Table of mean nearest-neighbour distance and density for elemental crystals

We calculated the mean nearest-neighbour distance and density of 13 elemental crystals with PW91, using SIESTA, and the results are given below.

```
crystal  structure  mean nearest-neighbour distance (Å)  density (g/cm³)
Sc             hcp                                3.206            3.059
Ti            R-3m                                2.881            4.564
Se          P3_121                                2.477            4.730
As            R-3m                                2.574            5.413
Te          P3_221                                2.952            6.060
Sb            R-3m                                2.964            6.300
Mo             fcc                                2.835            9.891
Pd             hcp                                2.766           11.502
Ru             hcp                                2.665           12.121
Ta             fcc                                2.987           15.939
Ta          P6/mmm                                2.721           16.201
W              bcc                                2.763           18.798
Ir        P6_3/mmc                                2.745           21.810
```

Of all entries, the density was highest for Ir (21.810 g/cm³) and lowest for Sc (3.059 g/cm³). We saw no clear link between the density and the mean nearest-neighbour distance of these crystals. PW91 tends to overestimate volumes slightly, so the densities it gives are usually a little low.